Calculated values: gap between filled and empty levels and defect formation energy of point defects in crystals that contain bismuth

This table covers 10 point defects in crystals that contain bismuth. For each it gives gap between filled and empty levels and defect formation energy, as calculated with PBE using VASP.

\begin{tabular}{lrrrr}
\hline
crystal & crystal structure & defect & gap between filled and empty levels (eV) & defect formation energy (eV) \\
\hline
BiSbTe2Se & – & Bi-on-Sb antisite, sheet, cell of 20 atoms & 0.761 & -0.283 \\
Ga2BiAs & P-4m2 & As vacancy, cell of 31 atoms & 0.000 & 2.361 \\
Ca6BiPCl6 & P4/mmm & Cu interstitial, cell of 29 atoms & 0.000 & 2.244 \\
CsBi & P2\_1/c & Bi vacancy (site 3 of 4), cell of 31 atoms & 0.000 & 0.122 \\
AlGa3Bi2As2 & P3m1 & Al-on-Ga antisite (site 2 of 3), cell of 32 atoms & 0.000 & -0.159 \\
Bi2Sb2Te3Se3 & – & Te-on-Se antisite (next to 1 Bi and 2 Sb), sheet, cell of 20 atoms & 0.734 & 0.130 \\
Li6LaYBi4 & P2/m & Y-on-Li antisite (site 3 of 4), cell of 24 atoms & 0.000 & 0.303 \\
Al2BiAs & P3m1 & As interstitial, cell of 37 atoms & 0.000 & 1.334 \\
Au2BiSbTe4 & P1 & F interstitial, cell of 33 atoms & 0.000 & -2.268 \\
GeBi2Te4 & – & Te vacancy (next to 3 Bi and 3 Ge), sheet, cell of 27 atoms & 0.148 & 1.631 \\
\hline
\end{tabular}

- The defect formation energy ranges from -2.268 eV for the F interstitial in Au2BiSbTe4 to 2.361 eV for the As vacancy in Ga2BiAs.
- In this table, the gap between filled and empty levels does not clearly track the defect formation energy.
- The table can be split by whether the crystals contain antimony. The 3 that do have a mean defect formation energy of -0.807 eV. The others have a mean of 1.119 eV.

The energies are for neutral defects. The reference for exchanged atoms is the pure elements.